Below are heat capacity at 300 K and shear modulus for 12 crystals of space group P6_3/mmc. Every value comes from PET-OMAD-S calculations done in UPET.

```json
[
  {"crystal": "CaSe", "isobaric heat capacity at 300 K (J/(K·mol of atoms))": 24, "shear modulus (GPa)": 10.2},
  {"crystal": "BaO", "isobaric heat capacity at 300 K (J/(K·mol of atoms))": 23, "shear modulus (GPa)": 16.1},
  {"crystal": "BaLiP", "isobaric heat capacity at 300 K (J/(K·mol of atoms))": 24, "shear modulus (GPa)": 28.0},
  {"crystal": "InCuO2", "isobaric heat capacity at 300 K (J/(K·mol of atoms))": 20, "shear modulus (GPa)": 31.5},
  {"crystal": "Pd", "isobaric heat capacity at 300 K (J/(K·mol of atoms))": 24, "shear modulus (GPa)": 31.9},
  {"crystal": "Li3P", "isobaric heat capacity at 300 K (J/(K·mol of atoms))": 21, "shear modulus (GPa)": 34.2},
  {"crystal": "LiZn3", "isobaric heat capacity at 300 K (J/(K·mol of atoms))": 25, "shear modulus (GPa)": 35.2},
  {"crystal": "GaAgO2", "isobaric heat capacity at 300 K (J/(K·mol of atoms))": 20, "shear modulus (GPa)": 45.6},
  {"crystal": "Si", "isobaric heat capacity at 300 K (J/(K·mol of atoms))": 20, "shear modulus (GPa)": 49.8},
  {"crystal": "Cu", "isobaric heat capacity at 300 K (J/(K·mol of atoms))": 24, "shear modulus (GPa)": 53.1},
  {"crystal": "HfAlPd2", "isobaric heat capacity at 300 K (J/(K·mol of atoms))": 24, "shear modulus (GPa)": 55.9},
  {"crystal": "GaInO3", "isobaric heat capacity at 300 K (J/(K·mol of atoms))": 20, "shear modulus (GPa)": 75.7}
]
```

At the top of the range sits GaInO3, with a shear modulus of 75.7 GPa. CaSe is at the bottom with 10.2 GPa. For this set, heat capacity at 300 K shows no obvious dependence on shear modulus.